Results for crystals of three elements: density of states near the Fermi level and minimum optical phonon frequency

The values in the table come from PBE+D3 calculations in CP2K 2026.2 and give the density of states near the Fermi level and minimum optical phonon frequency of 10 crystals of three elements. Unlike the other values, the mean atomic mass follows from the formula and requires no calculation.

```
crystal	DOS within 0.2 eV of the Fermi level (states/eV per atom)	mean atomic mass (u)	min. optical phonon at Γ (cm⁻¹)
SiSnC2 (R3m)	0.072	42.7	125
GePb3C2 (Imm2)	0.158	119.7	44
Lu2BiAs (R-3m)	0.179	158.5	78
SrAuSi3 (I4mm)	0.247	73.8	104
LiAlAg2 (Heusler)	0.264	62.4	107
LiGaAg2 (Heusler)	0.266	73.1	101
Zn4Bi2S (P4/mmm)	0.378	101.6	-220
Zn2HgSe3 (Immm)	0.387	94.7	-62
AsTe3H (R-3)	0.471	91.7	-621
GeSn2Sb (Cm)	0.478	108.0	30
```

The minimum optical phonon frequency ranges from −621 cm⁻¹ for AsTe3H to 125 cm⁻¹ for SiSnC2. On the whole, the density of states near the Fermi level falls as the minimum optical phonon frequency rises, with some exceptions. The tendency does not hold for LiAlAg2 and GePb3C2. With 107 cm⁻¹ against 44 cm⁻¹, LiAlAg2 has the higher minimum optical phonon frequency, yet its density of states near the Fermi level is higher: 0.264 states/eV per atom against 0.158 states/eV per atom.

We give imaginary frequencies with a negative sign in the table. A structure with such a frequency is not stable in the form shown.